## Films with (11-20) faces: electron affinity, minimum direct gap and mean nearest-neighbour distance

For 8 films with (11-20) faces I computed the electron affinity, minimum direct gap and mean nearest-neighbour distance with r2SCAN+D3(BJ) in the unnamed plane-wave code, and the results are collected in the table below.

<table>
<tr><th>crystal</th><th>crystal structure</th><th>film</th><th>electron affinity (eV)</th><th>minimum direct gap (eV)</th><th>mean nearest-neighbour distance (Å)</th></tr>
<tr><td>CaRu2O6(11-20)</td><td>P-31m</td><td>10.4 Å</td><td>5.10</td><td>0.3</td><td>1.9096</td></tr>
<tr><td>Al2SbP(11-20)</td><td>R3m</td><td>10.3 Å</td><td>4.44</td><td>1.2</td><td>2.4177</td></tr>
<tr><td>Li5NCl2(11-20)</td><td>R-3m</td><td>9.0 Å</td><td>1.50</td><td>2.0</td><td>2.1077</td></tr>
<tr><td>ZnAlInO4(11-20)</td><td>R3m</td><td>6.6 Å</td><td>4.07</td><td>2.4</td><td>1.8937</td></tr>
<tr><td>Zn2BeTeSe2(11-20)</td><td>P3m1</td><td>6.0 Å</td><td>3.66</td><td>2.5</td><td>2.3171</td></tr>
<tr><td>CuScO2(11-20)</td><td>P6_3/mmc</td><td>6.5 Å</td><td>1.80</td><td>2.5</td><td>1.8598</td></tr>
<tr><td>ScAlO3(11-20)</td><td>R3c</td><td>7.7 Å</td><td>2.51</td><td>4.3</td><td>1.8887</td></tr>
<tr><td>KClO3(11-20)</td><td>R3m</td><td>8.6 Å</td><td>0.90</td><td>5.8</td><td>1.7510</td></tr>
</table>

The minimum direct gap and the mean nearest-neighbour distance broadly run against each other here: where the first is larger, the second is usually smaller. This does not hold for Zn2BeTeSe2(11-20) and CaRu2O6(11-20): the minimum direct gap of Zn2BeTeSe2(11-20) is larger (2.5 eV compared with 0.3 eV), but its mean nearest-neighbour distance is larger, 2.3171 Å against 1.9096 Å. Of all the entries, Al2SbP(11-20) shows the largest mean nearest-neighbour distance (2.4177 Å) and KClO3(11-20) the smallest (1.7510 Å).